Point defects in crystals that contain zinc: calculated maximum gap near the Fermi level and defect formation energy

We consider 11 point defects in crystals that contain zinc. Their maximum gap near the Fermi level and defect formation energy were calculated at the LDA level with CP2K and are listed in the table.

| crystal | crystal structure | defect | max. gap near the Fermi level (eV) | defect formation energy (eV) |
|---|---|---|---|---|
| ScZnAlO4 | Imma | Sc-on-Al antisite, cell of 28 atoms | 3.6 | −1.1 |
| Zn2SeS | P-4m2 | S-on-Se antisite, cell of 32 atoms | 1.5 | −0.5 |
| ZnCd3S4 | Cm | Zn-on-Cd antisite (site 1 of 3), cell of 32 atoms | 1.1 | −0.5 |
| Cu2ZnSnS4 | I-4 | Cu vacancy (site 2 of 2), cell of 31 atoms | 0.4 | 0.9 |
| Zn2TeSe | R3m | Se interstitial, +0.5% biaxial strain in the (0001) plane, cell of 29 atoms | 0.9 | 1.5 |
| MgZn2S3 | P3m1 | S interstitial, cell of 25 atoms | 1.9 | 1.8 |
| Zn5Cd5Te8S2 | Cm | Cd vacancy (site 4 of 5), cell of 39 atoms | 0.3 | 2.0 |
| MgZnF4 | Cmmm | Zn-on-Mg antisite, cell of 24 atoms | 4.2 | 3.6 |
| ZnGeP2 | I-42d | Ge vacancy, cell of 31 atoms | 0.8 | 4.1 |
| Mg3Zn2O5 | C2/m | O vacancy (next to 3 Mg and 3 Zn), cell of 29 atoms | 2.6 | 5.5 |
| ZnS | zinc blende | Zn interstitial, cell of 33 atoms | 1.5 | 5.9 |

The data give no clear sign that the defect formation energy depends on the maximum gap near the Fermi level. The energies of the defects, which are neutral, are calculated for exchange of atoms with the pure elements.